Here are the calculated volume per atom and lattice parameter c for 12 crystals of space group R-3c that contain oxygen, obtained with SevenNet-0+D3(BJ) in SevenNet 0.13.0. For completeness: the mean atomic mass is derived from the formula alone.

| crystal | volume per atom (Å³) | c (Å) | mean atomic mass (u) |
|---|---|---|---|
| LiNO3 | 9.635 | 15.105 | 14 |
| LaLuO3 | 14.530 | 14.250 | 72 |
| LiNbO3 | 10.874 | 13.778 | 30 |
| LiBiO3 | 12.333 | 14.432 | 53 |
| NaSr3BiO6 | 15.406 | 11.793 | 54 |
| NbCuO3 | 11.250 | 14.290 | 41 |
| TaCuO3 | 11.134 | 14.245 | 58 |
| In2O3 | 13.052 | 14.642 | 56 |
| Ga2O3 | 9.885 | 13.529 | 37 |
| CdCO3 | 11.729 | 16.215 | 34 |
| LaInO3 | 14.189 | 13.988 | 60 |
| Al2O3 | 8.597 | 13.038 | 20 |

The volume per atom ranges from 8.597 Å³ for Al2O3 to 15.406 Å³ for NaSr3BiO6. On the whole, the volume per atom is larger where the mean atomic mass is higher. Not every pair follows the tendency. TaCuO3 has a higher mean atomic mass than LiBiO3 (58 u against 53 u), yet its volume per atom of 11.134 Å³ is smaller than the 12.333 Å³ of LiBiO3. Likewise, the mean atomic mass of LaInO3 is higher than that of NaSr3BiO6 (60 u and 54 u), yet its volume per atom is smaller, with 14.189 Å³ for LaInO3 and 15.406 Å³ for NaSr3BiO6. With mean atomic masses of 53 u and 54 u, LiBiO3 and NaSr3BiO6 are close in mean atomic mass, yet their volumes per atom of 12.333 Å³ and 15.406 Å³ are not. The volume per atom increases step by step along Al2O3 8.597 Å³, Ga2O3 9.885 Å³, In2O3 13.052 Å³, where only one element moves down a group.